### Computed mean nearest-neighbour distance, band gap, effective electron mass and density in a set of crystals that contain lithium

This table holds calculated mean nearest-neighbour distance, band gap, effective electron mass and density for 9 crystals that contain lithium. The method was r2SCAN, and the unnamed program.

```
crystal               mean nearest-neighbour distance (Å)  band gap (eV)  electron mass (mₑ)  density (g/cm³)
Li2PdSe2 (Immm)                                    2.4925           0.60                 0.3             4.34
LiAuCl2 (R-3m)                                     2.6392           1.29                 0.4             5.89
LiMg4B3N6 (Im-3m)                                  1.6630           1.93                 0.3             2.52
LiInSeS (I2_12_12_1)                               2.4842           2.40                 0.3             3.95
LiCuCl2 (R-3m)                                     2.5479           2.46                 0.4             3.53
LiAgCl2 (R-3m)                                     2.6384           3.13                 0.4             4.01
NaLi2C3 (Imm2)                                     1.7848           3.74                 0.8             1.40
Li4HfCO6 (C2)                                      1.6888           5.03                 1.6             4.04
Li2SeO4 (P2_1/c)                                   1.7214           5.03                 0.7             2.91
```

For the series LiCuCl2 2.46 eV, LiAgCl2 3.13 eV, LiAuCl2 1.29 eV, with one element changing down a group, the band gap is not monotonic. The data show that a larger effective electron mass is usually found alongside a larger band gap. Compared with LiAuCl2, LiInSeS has a larger band gap, 2.40 eV against 1.29 eV. Its effective electron mass, however, is smaller: 0.3 mₑ against 0.4 mₑ.